# Crystals that contain indium: formation energy, bulk modulus and minimum optical phonon frequency

The table lists the formation energy, bulk modulus and minimum optical phonon frequency of 10 crystals that contain indium, calculated with LDA in CP2K.

| crystal | structure | formation energy (eV/atom) | bulk modulus (GPa) | min. optical phonon at Γ (cm⁻¹) |
|---|---|---|---|---|
| AlIn5Bi6 | P-4m2 | 0.0161 | 41.96 | 20.1 |
| InP | wurtzite | -0.2153 | 70.58 | 50.5 |
| In5TlBi6 | P-4m2 | 0.0014 | 43.11 | 24.3 |
| In2AsP | R3m | -0.2088 | 64.07 | 46.7 |
| In2SbP | P-4m2 | -0.1174 | 56.41 | 48.0 |
| Ga3InAsN3 | Cm | -0.2746 | 130.28 | 74.5 |
| In4Se3S | Pm-3m | -0.4790 | 65.74 | 36.8 |
| InSb | wurtzite | -0.1017 | 46.45 | 29.1 |
| InTe | P6_3/mmc | -0.3160 | 24.41 | 15.5 |
| InAs | wurtzite | -0.2020 | 59.42 | 38.4 |

The bulk modulus and the minimum optical phonon frequency tend to increase together: crystals with a higher bulk modulus mostly have a higher minimum optical phonon frequency. One exception is In4Se3S. Its bulk modulus is higher than that of In2SbP (65.74 GPa against 56.41 GPa), but its minimum optical phonon frequency, 36.8 cm⁻¹, is lower than that of In2SbP, 48.0 cm⁻¹.

In the series InP 50.5 cm⁻¹, InAs 38.4 cm⁻¹, InSb 29.1 cm⁻¹, one element is replaced by the next one down its group, and the minimum optical phonon frequency decreases at every step. The 3 crystals that contain arsenic have a mean minimum optical phonon frequency of 53.2 cm⁻¹. For the others, the mean is 32.0 cm⁻¹.